**Elastic constant C44, bulk modulus and band gap across crystals that contain oxygen**

This entry collects elastic constant C44, bulk modulus and band gap of 11 crystals that contain oxygen. We calculated everything with PBEsol, using VASP.

```json
[
  {"crystal": "CsO", "structure": "P6_3/mmc", "C44 (GPa)": 12.3, "bulk modulus (GPa)": 26, "band gap (eV)": 1.881},
  {"crystal": "KO2", "structure": "I4/mmm", "C44 (GPa)": 2.4, "bulk modulus (GPa)": 29, "band gap (eV)": 0.000},
  {"crystal": "KO", "structure": "P6_3/mmc", "C44 (GPa)": 18.5, "bulk modulus (GPa)": 32, "band gap (eV)": 2.218},
  {"crystal": "CaSnO2", "structure": "P4mm", "C44 (GPa)": 2.4, "bulk modulus (GPa)": 34, "band gap (eV)": 1.449},
  {"crystal": "Ca3GeO", "structure": "Pm-3m", "C44 (GPa)": 52.5, "bulk modulus (GPa)": 63, "band gap (eV)": 0.000},
  {"crystal": "Sr6HfO8", "structure": "Fm-3m", "C44 (GPa)": 56.4, "bulk modulus (GPa)": 94, "band gap (eV)": 3.642},
  {"crystal": "PtGeO2", "structure": "R-3m", "C44 (GPa)": 34.5, "bulk modulus (GPa)": 164, "band gap (eV)": 0.000},
  {"crystal": "GaCuO2", "structure": "R-3m", "C44 (GPa)": 29.8, "bulk modulus (GPa)": 167, "band gap (eV)": 0.930},
  {"crystal": "Sr2TaGaO6", "structure": "Fm-3m", "C44 (GPa)": 102.5, "bulk modulus (GPa)": 177, "band gap (eV)": 3.935},
  {"crystal": "BaSrHfTiO6", "structure": "F-43m", "C44 (GPa)": 99.0, "bulk modulus (GPa)": 178, "band gap (eV)": 2.435},
  {"crystal": "NbGaPb2O6", "structure": "P4/mmm", "C44 (GPa)": 88.2, "bulk modulus (GPa)": 179, "band gap (eV)": 1.127}
]
```

There is a general tendency for a higher bulk modulus to come with a higher elastic constant C44. Not every pair follows it. For GaCuO2 the bulk modulus is 167 GPa and for Ca3GeO it is 63 GPa, but the elastic constant C44 of GaCuO2 (29.8 GPa) is lower than that of Ca3GeO (52.5 GPa). The bulk modulus of NbGaPb2O6 is highest in the table at 179 GPa, while that of CsO is lowest at 26 GPa. Expect the PBEsol band gaps to be smaller than measured ones, as they usually are.